The following data cover 8 films with (001) faces. Their mean nearest-neighbour distance and surface energy were calculated with EAM, using LAMMPS.

| crystal | crystal structure | film | mean nearest-neighbour distance (Å) | surface energy (J/m²) |
|---|---|---|---|---|
| NiCu(001) | P4/nmm | 7.0 Å | 2.52 | 2.24 |
| Cu(001) | fcc | 9.1 Å | 2.54 | 1.29 |
| Fe4Co(001) | I4/mmm | 21.1 Å | 2.46 | 1.66 |
| Fe2CoNi(001) | Cmcm | 6.2 Å | 2.43 | 1.67 |
| ZrNi(001) | Cmcm | 6.0 Å | 2.64 | 2.03 |
| Fe(001) | bcc | 7.0 Å | 2.48 | 1.79 |
| Au(001) | I4/mmm | 5.7 Å | 2.68 | 1.58 |
| Ta(001) | bcc | 8.2 Å | 2.84 | 2.28 |

The surface energy ranges from 1.29 J/m² for Cu(001) to 2.28 J/m² for Ta(001). No clear pattern links the mean nearest-neighbour distance to the surface energy in these data.